The band gap and volume per atom given here for 10 crystals of space group R-3 that contain oxygen are computed values. They come from r2SCAN+rVV10 calculations carried out with the unnamed plane-wave code. The mean atomic mass is given for reference. It is obtained from the formula, not from the calculations.

```
crystal    band gap (eV)  volume per atom (Å³)  mean atomic mass (u)
HfCdO3               3.6                12.998                 67.78
TaNbAg2O6            1.9                12.003                 58.56
HfZnO3               4.6                11.420                 58.37
MnSnO3               0.6                11.916                 44.33
ZrZnO3               4.5                11.551                 40.92
TiGeO3               1.2                13.804                 33.70
ScGaO3               4.9                10.564                 32.54
TiZnO3               3.5                10.215                 32.25
LiNbO3               4.4                10.971                 29.57
Al2O3                6.9                 8.881                 20.39
```

Crystals with a larger band gap tend to have a smaller volume per atom. The trend is not strict. Compare HfZnO3 with TiZnO3. The band gap is 4.6 eV for HfZnO3 and 3.5 eV for TiZnO3. The volume per atom, however, is 11.420 Å³ for HfZnO3 and 10.215 Å³ for TiZnO3, so that of HfZnO3 is larger. The band gap of Al2O3 is the largest in this set, at 6.9 eV. At the other end, MnSnO3 has a band gap of 0.6 eV.